## Results for sheets that contain chlorine: layer spacing, energy above the bulk and mean nearest-neighbour distance

The table lists layer spacing, energy above the bulk and mean nearest-neighbour distance for 10 sheets that contain chlorine, calculated with MACE-MPA-0+D3(BJ) in MACE 0.3.16.

```
crystal          form  layer spacing (Å)  energy above the bulk (J/m²)  mean nearest-neighbour distance (Å)
Ag4I2BrCl    2 layers             5.9910                         0.302                               2.7458
ZnCdCl4      2 layers             5.7819                         0.228                               2.5186
TiRhCl6      2 layers             5.9852                         0.311                               2.3732
Cd3HgBr3Cl5  2 layers             6.0748                         0.190                               2.7072
PdPtCl4      2 layers             4.9331                         0.535                               2.3183
TiZnCl2O2    3 layers             8.3048                         0.191                               2.1012
MnZnPCl      3 layers             6.5070                         0.258                               2.3639
YCl3         2 layers             6.1042                         0.148                               2.6529
BeCl2        3 layers             6.0661                         0.242                               2.2546
MgCl2        4 layers             5.8377                         0.205                               2.5059
```

The mean nearest-neighbour distance and the energy above the bulk show no clear relation in this table. Ag4I2BrCl has the largest mean nearest-neighbour distance (2.7458 Å), TiZnCl2O2 the smallest (2.1012 Å).